For 11 crystals that contain aluminium, we report the electron mean free path at 300 K and minimum optical phonon frequency as obtained from calculations with PBEsol, run in the unnamed plane-wave code.

| crystal | electron mean free path at 300 K (nm) | min. optical phonon at Γ (cm⁻¹) |
|---|---|---|
| TiTaAl6 (P4/mmm) | 17 | 140 |
| Al2CuAg (Pmm2) | 17 | 93 |
| AlWC2 (P-6m2) | 17 | 223 |
| Al5Ag (P2/m) | 13 | 76 |
| Al5Ni (C2/m) | 11 | 112 |
| NbAl5Ni4 (P4/mmm) | 11 | 91 |
| AlCuRh2 (Pmm2) | 10 | 112 |
| AlInSbN (R3m) | 9 | 65 |
| Al2SbP (R-3m) | 7 | 113 |
| Al3CoRh (P3m1) | 5 | 184 |
| TiAl2Ir (I-4m2) | 3 | 136 |

There is no evident connection between the electron mean free path at 300 K and the minimum optical phonon frequency of the crystals listed here.